Table of density, formation energy and lattice parameter a for crystals of space group P-4m2 that contain arsenic

Calculations with MACE-MPA-0+D3(BJ) in MACE 0.3.16 gave the density, formation energy and lattice parameter a shown here for 6 crystals of space group P-4m2 that contain arsenic. Unlike the other quantities, the mean atomic mass requires no calculation beyond the formula.

| crystal | density (g/cm³) | formation energy (eV/atom) | a (Å) | mean atomic mass (u) |
|---|---|---|---|---|
| GaIn3Bi2As2 | 6.44 | −0.03 | 4.4245 | 122.7 |
| GaIn3Sb2As2 | 5.55 | −0.12 | 4.3887 | 100.9 |
| In2AsP | 5.11 | −0.18 | 4.2571 | 83.9 |
| GaIn3As2P2 | 5.05 | −0.21 | 4.1406 | 78.2 |
| AlGa2As3 | 4.74 | −0.36 | 4.0162 | 65.2 |
| Al2AsP | 3.11 | −0.50 | 3.9228 | 40.0 |

Ordered by density, the crystals fall in exactly the same sequence as ordered by lattice parameter a, with no exception. Across the table, the lattice parameter a ranges from 3.9228 Å for Al2AsP to 4.4245 Å for GaIn3Bi2As2. Among the 3 crystals that contain phosphorus, the lattice parameter a averages 4.1068 Å. The other crystals average 4.2765 Å.